Computed maximum gap near the Fermi level and maximum atomic spin moment of point defects in crystals that contain sulfur

For 9 point defects in crystals that contain sulfur, maximum gap near the Fermi level and maximum atomic spin moment were calculated with HSE03 in VASP 6.6.1 and are tabulated below. Geometries come from an earlier relaxation with PBE.

| crystal | crystal structure | defect | max. gap near the Fermi level (eV) | max. spin moment of an atom (μB) |
|---|---|---|---|---|
| AlGa3S6 | Cm | Ga vacancy (site 3 of 3), cell of 29 atoms | 1.117 | 0.31 |
| MgCdTeS | P3m1 | Cu-doped, +1% biaxial strain in the (0001) plane, cell of 36 atoms | 0.625 | 0.27 |
| GaS | – | 12.5% As, sheet | 1.780 | 0.25 |
| ZnS | wurtzite | Zn vacancy, −0.5% biaxial strain in the (0001) plane, cell of 35 atoms | 2.781 | 0.24 |
| B2TeS2 | I4_1md | Sn-doped, cell of 30 atoms | 0.840 | 0.20 |
| Ga4In2SeS5 | – | Cd-doped, sheet, cell of 36 atoms | 1.443 | 0.18 |
| GeS | – | As-doped, sheet, cell of 32 atoms | 1.196 | 0.13 |
| Hf3Se2S4 | – | Br-doped, sheet, cell of 27 atoms | 1.329 | 0.12 |
| Bi2Sb2Te3S3 | – | Pb-doped, sheet, cell of 20 atoms | 1.212 | 0.08 |

No clear trend links the maximum gap near the Fermi level to the maximum atomic spin moment for these crystals.